Niobium-doped crystals: distance to the site's neighbours and change in volume per atom

The following table gives calculated values of distance to the site's neighbours and change in volume per atom for 15 niobium-doped crystals. All calculations used PET-OMat-S+D3(BJ) and were run in UPET 0.3.1.

<table>
<tr><th>crystal</th><th>crystal structure</th><th>defect</th><th>mean distance to neighbours (Å)</th><th>change in volume (%)</th></tr>
<tr><td>TiSiC2</td><td>P3m1</td><td>Nb-doped, cell of 48 atoms</td><td>2.037</td><td>0.39</td></tr>
<tr><td>PtSnS4</td><td>P2/m</td><td>Nb-doped, cell of 24 atoms</td><td>2.501</td><td>2.70</td></tr>
<tr><td>ZnSnP2</td><td>I-42d</td><td>Nb-doped, cell of 32 atoms</td><td>2.415</td><td>-0.55</td></tr>
<tr><td>GaSe</td><td>P-6m2</td><td>Nb-doped, cell of 32 atoms</td><td>2.513</td><td>0.40</td></tr>
<tr><td>WSeS</td><td>P6_3mc</td><td>Nb-doped, cell of 24 atoms</td><td>2.510</td><td>0.59</td></tr>
<tr><td>ZrSnSe3S</td><td>Cm</td><td>Nb-doped, cell of 36 atoms</td><td>2.578</td><td>-1.20</td></tr>
<tr><td>WMoTe2S2</td><td>P-6m2</td><td>Nb-doped, cell of 24 atoms</td><td>2.487</td><td>0.16</td></tr>
<tr><td>W4SeS7</td><td>P3m1</td><td>Nb-doped, cell of 48 atoms</td><td>2.448</td><td>0.30</td></tr>
<tr><td>ZrTi3O8</td><td>C222</td><td>Nb-doped, cell of 36 atoms</td><td>2.003</td><td>1.37</td></tr>
<tr><td>W2TeSeS2</td><td>P3m1</td><td>Nb-doped, cell of 24 atoms</td><td>2.603</td><td>0.60</td></tr>
<tr><td>Zr3HfO8</td><td>Pmm2</td><td>Nb-doped, cell of 24 atoms</td><td>1.999</td><td>-1.12</td></tr>
<tr><td>ZrO2</td><td>P4_2/nmc</td><td>Nb-doped, cell of 24 atoms</td><td>1.986</td><td>-1.50</td></tr>
<tr><td>Sn2SeS3</td><td>Cm</td><td>Nb-doped, cell of 24 atoms</td><td>2.503</td><td>-1.23</td></tr>
<tr><td>InSe</td><td>R3m</td><td>Nb-doped, cell of 28 atoms</td><td>2.606</td><td>-1.81</td></tr>
<tr><td>LiTa2AgO6</td><td>R3</td><td>Nb-doped, cell of 40 atoms</td><td>2.022</td><td>0.15</td></tr>
</table>

Plotting the change in volume per atom against the distance to the site's neighbours for these entries gives no recognizable trend. Although the distance to the site's neighbours of Nb-doped W2TeSeS2 (2.603 Å) nearly equals that of Nb-doped InSe (2.606 Å), the change in volume per atom differs clearly, 0.60 % for Nb-doped W2TeSeS2 and -1.81 % for Nb-doped InSe.